Table 1 lists the densities of states near the Fermi level of 10 crystals that contain tellurium, calculated at the r2SCAN+D3(BJ) level with GPAW. Unlike the other columns, the mean atomic mass is obtained from the formula rather than from the calculations.

| crystal | mean atomic mass (u) | DOS within 0.2 eV of the Fermi level (states/eV per atom) |
|---|---|---|
| NbPtTe4 (P2/m) | 133.06 | 0.604 |
| Sb2Te3 (C2/c) | 125.26 | 0.299 |
| Sb2Te3 (Immm) | 125.26 | 0.606 |
| TaTe2 (C2/m) | 145.38 | 0.363 |
| InSbTe3 (P2/m) | 123.88 | 0.323 |
| ReWTe2Se2 (P-6m2) | 130.53 | 0.484 |
| SnTeS (P3m1) | 92.79 | 0.213 |
| PtTeS (P3m1) | 118.25 | 0.226 |
| PtTe (R-3m) | 161.34 | 0.440 |
| Pt3TeSe5 (P3m1) | 123.08 | 0.283 |

Of all entries, Sb2Te3 (Immm) has the highest density of states near the Fermi level (0.606 states/eV per atom) and SnTeS the lowest (0.213 states/eV per atom). A higher density of states near the Fermi level is, for most entries, accompanied by a higher mean atomic mass. For Sb2Te3 (Immm) and TaTe2, the trend does not hold: the density of states near the Fermi level is 0.606 states/eV per atom for Sb2Te3 (Immm) and 0.363 states/eV per atom for TaTe2, whereas the mean atomic mass is 125.26 u and 145.38 u, respectively, so the mean atomic mass of Sb2Te3 (Immm) is lower.